Calculated band gaps for crystals of space group P6_3/mmc that contain yttrium

The table below lists the band gaps of 8 crystals of space group P6_3/mmc that contain yttrium, calculated with PBEsol in FLEUR. All calculations started from structures that had been relaxed with PBE. The mean atomic mass needed no calculation beyond the formula.

| crystal | mean atomic mass (u) | band gap (eV) |
|---|---|---|
| La3Y | 126 | 0.000 |
| Y2In | 98 | 0.000 |
| YGaO3 | 41 | 2.406 |
| YAgO2 | 57 | 2.428 |
| YCuO2 | 46 | 2.559 |
| LuYO3 | 62 | 3.046 |
| YScO3 | 36 | 3.163 |
| YAlO3 | 33 | 3.469 |

The mean atomic mass and the band gap mostly moved in opposite directions: where the mean atomic mass was higher, the band gap was usually smaller. Comparing LuYO3 with YGaO3 gave an exception. LuYO3 had a higher mean atomic mass, 62 u against 41 u, and still a band gap that was larger, 3.046 eV against 2.406 eV.

With PBEsol, calculated band gaps usually come out smaller than measured values.